## Values of entropy at 298 K, lattice thermal conductivity at 300 K and Grüneisen parameter in crystals that contain antimony

The table lists the entropy at 298 K, lattice thermal conductivity at 300 K and Grüneisen parameter of 12 crystals that contain antimony. All values come from calculations with PBEsol in VASP 6.6.1.

```json
[
  {"crystal": "GaIn2Sb3 (I-4m2)", "entropy at 298 K (J/(K·mol of atoms))": 42.7, "lattice thermal conductivity at 300 K (W/(m K))": 9, "Grüneisen parameter at 300 K": 0.6},
  {"crystal": "Al2GaSb2As (I-4m2)", "entropy at 298 K (J/(K·mol of atoms))": 33.4, "lattice thermal conductivity at 300 K (W/(m K))": 21, "Grüneisen parameter at 300 K": 0.6},
  {"crystal": "BSb (zinc blende)", "entropy at 298 K (J/(K·mol of atoms))": 20.9, "lattice thermal conductivity at 300 K (W/(m K))": 356, "Grüneisen parameter at 300 K": 0.8},
  {"crystal": "TaFeSb (half-Heusler)", "entropy at 298 K (J/(K·mol of atoms))": 29.6, "lattice thermal conductivity at 300 K (W/(m K))": 29, "Grüneisen parameter at 300 K": 1.6},
  {"crystal": "Ga3InSb4 (P-43m)", "entropy at 298 K (J/(K·mol of atoms))": 40.2, "lattice thermal conductivity at 300 K (W/(m K))": 14, "Grüneisen parameter at 300 K": 0.7},
  {"crystal": "Al3GaSb4 (I-42m)", "entropy at 298 K (J/(K·mol of atoms))": 34.9, "lattice thermal conductivity at 300 K (W/(m K))": 31, "Grüneisen parameter at 300 K": 0.5},
  {"crystal": "B4SbP3 (P-43m)", "entropy at 298 K (J/(K·mol of atoms))": 12.8, "lattice thermal conductivity at 300 K (W/(m K))": 156, "Grüneisen parameter at 300 K": 0.8},
  {"crystal": "ZnSnSb2 (I-42d)", "entropy at 298 K (J/(K·mol of atoms))": 42.2, "lattice thermal conductivity at 300 K (W/(m K))": 10, "Grüneisen parameter at 300 K": 0.6},
  {"crystal": "GaB2SbAs2 (I-4m2)", "entropy at 298 K (J/(K·mol of atoms))": 23.6, "lattice thermal conductivity at 300 K (W/(m K))": 57, "Grüneisen parameter at 300 K": 0.8},
  {"crystal": "ScPtSb (half-Heusler)", "entropy at 298 K (J/(K·mol of atoms))": 34.4, "lattice thermal conductivity at 300 K (W/(m K))": 13, "Grüneisen parameter at 300 K": 1.7},
  {"crystal": "Al2InSbP2 (I-4m2)", "entropy at 298 K (J/(K·mol of atoms))": 29.1, "lattice thermal conductivity at 300 K (W/(m K))": 24, "Grüneisen parameter at 300 K": 0.5},
  {"crystal": "Ga3SbP2 (P3m1)", "entropy at 298 K (J/(K·mol of atoms))": 30.9, "lattice thermal conductivity at 300 K (W/(m K))": 21, "Grüneisen parameter at 300 K": 0.7}
]
```

Of all entries, BSb has the highest lattice thermal conductivity at 300 K (356 W/(m K)) and GaIn2Sb3 the lowest lattice thermal conductivity at 300 K (9 W/(m K)). The lattice thermal conductivity at 300 K and the entropy at 298 K mostly run in opposite directions: a higher lattice thermal conductivity at 300 K usually comes with a lower entropy at 298 K. Against the trend, the entropy at 298 K of Al3GaSb4 is higher than that of Ga3SbP2, 34.9 J/(K·mol of atoms) against 30.9 J/(K·mol of atoms), although its lattice thermal conductivity at 300 K is higher, 31 W/(m K) against 21 W/(m K).